Calculated bulk modulus and volume per atom of crystals that contain selenium

In this table you will find 10 crystals that contain selenium. I computed their bulk modulus and volume per atom with PET-OMat-S, running UPET.

| crystal | structure | bulk modulus (GPa) | volume per atom (Å³) |
|---|---|---|---|
| Pb7Te6Se | C2/m | 36.6 | 34.7 |
| Zn2Hg4Te3Se3 | Pm | 39.2 | 31.2 |
| BiAsSe4 | Cm | 28.6 | 27.5 |
| MgHgTeSe | P4/mmm | 51.0 | 25.7 |
| Ga2FeSe4 | I-42m | 36.8 | 24.9 |
| Sn4SeS7 | R3m | 37.1 | 24.7 |
| Cd4SnSe5 | I4/mmm | 54.9 | 24.5 |
| Cu8Se3S5 | P3m1 | 79.1 | 18.7 |
| Cu6SeS5 | Cm | 78.2 | 17.4 |
| BeSe | wurtzite | 75.4 | 17.4 |

On the whole, crystals with a larger volume per atom have a lower bulk modulus, though the rule is not strict. I would point to Zn2Hg4Te3Se3 and Ga2FeSe4 as a case that goes against this. Although Zn2Hg4Te3Se3 has the larger volume per atom (31.2 Å³, compared with 24.9 Å³), its bulk modulus (39.2 GPa) is higher than that of Ga2FeSe4 (36.8 GPa).

MgHgTeSe and Sn4SeS7 break the tendency too. I get a larger volume per atom for MgHgTeSe (25.7 Å³, compared with 24.7 Å³ for Sn4SeS7), but the bulk modulus of MgHgTeSe is higher, at 51.0 GPa compared with 37.1 GPa. Splitting the table into the 3 crystals that contain sulfur and the rest, I find mean values of bulk modulus of 64.8 GPa and 46.1 GPa. Of the crystals in the table, Cu8Se3S5 has the highest bulk modulus (79.1 GPa) and BiAsSe4 the lowest (28.6 GPa).